## Computed values of distance to the site's neighbours, change in volume per atom, maximum gap near the Fermi level and maximum atomic spin moment for point defects in crystals that contain nitrogen

This table presents the distance to the site's neighbours, change in volume per atom, maximum gap near the Fermi level and maximum atomic spin moment of 9 point defects in crystals that contain nitrogen. The values were computed with PBE using the unnamed plane-wave code.

```
crystal	crystal structure	defect	mean distance to neighbours (Å)	change in volume (%)	max. gap near the Fermi level (eV)	max. spin moment of an atom (μB)
Y3In2N5	R-3m	Pb-doped, cell of 30 atoms	2.518	1.88	0.625	0.138
GaAlN2	P3m1	12.5% Mn, +2% biaxial strain in the (0001) plane	1.996	-0.10	0.774	3.033
AlGaB4N6	Cm	Pb-doped, cell of 72 atoms	2.111	3.18	1.785	0.199
Si5GeN8	Pm	C-doped, cell of 28 atoms	1.831	1.27	2.770	0.378
Si3N4	P6_3/m	C-doped, cell of 42 atoms	1.819	0.95	2.755	0.373
Sc3AlGa2N6	Cm	C-doped, cell of 36 atoms	2.146	-1.00	1.563	0.302
ScInN2	R-3m	Fe-doped, cell of 32 atoms	2.271	-1.35	0.239	3.575
NaGe2N3	Cmc2_1	Si-doped, cell of 36 atoms	2.291	4.10	0.837	0.218
YSc2Al2InN6	P1	8.33% C	2.162	0.76	1.796	0.348
```

A larger distance to the site's neighbours is usually accompanied by a smaller maximum gap near the Fermi level in this table. Not every pair follows the trend. YSc2Al2InN6 with 8.33% C, whose distance to the site's neighbours is larger than that of GaAlN2 with 12.5% Mn (2.162 Å versus 1.996 Å), has a maximum gap near the Fermi level of 1.796 eV, which is larger than the 0.774 eV found for GaAlN2 with 12.5% Mn. At the upper end of the range of maximum gaps near the Fermi level stands C-doped Si5GeN8 with 2.770 eV, and at the lower end Fe-doped ScInN2 with 0.239 eV.